### Computed surface energy and mean nearest-neighbour distance for films that contain platinum

What follows is a set of 15 films that contain platinum, with the surface energy and mean nearest-neighbour distance of each worked out by calculation with PBEsol in GPAW.

```
crystal        crystal structure    film  surface energy (J/m²)  mean nearest-neighbour distance (Å)
Pt2GeCO2(010)                 Pc  10.8 Å                   0.24                                 1.66
K2PtC2(11-20)              P-3m1   5.1 Å                   0.30                                 2.00
PdPtTe4(001)              P2_1/c  13.3 Å                   0.40                                 2.68
PtBi2(100)                I4/mmm   8.5 Å                   0.68                                 2.84
Al4Pt(110)                  I4/m   8.8 Å                   0.77                                 2.55
PtGe4(101)                P4/nbm   5.7 Å                   0.81                                 2.51
Pt2Se3S(010)                  Cm   7.4 Å                   1.19                                 2.38
Al2Pt(111)          antifluorite  10.2 Å                   1.31                                 2.51
PdPt5Ge3(010)               Amm2  17.3 Å                   1.59                                 2.48
PtSi(010)                   Pnma   9.0 Å                   1.70                                 2.38
Cu5Pt(10-10)               P-3m1   6.8 Å                   1.85                                 2.47
FeNi2Pt(110)                Pmmm   4.2 Å                   2.06                                 2.45
CoPt(001)                   Pmma  13.7 Å                   2.12                                 2.57
PtIrSi2(010)              Pmc2_1  18.1 Å                   2.40                                 2.39
ZrPtSi2(010)              Pmc2_1  13.8 Å                   2.53                                 2.54
```

In this table, the mean nearest-neighbour distance does not rise or fall in any consistent way with the surface energy. Those 3 crystals that contain silicon come out at 2.21 J/m² for the mean surface energy, and the remaining crystals at 1.11 J/m². The surface energy spans the range from 0.24 J/m² for Pt2GeCO2(010) to 2.53 J/m² for ZrPtSi2(010).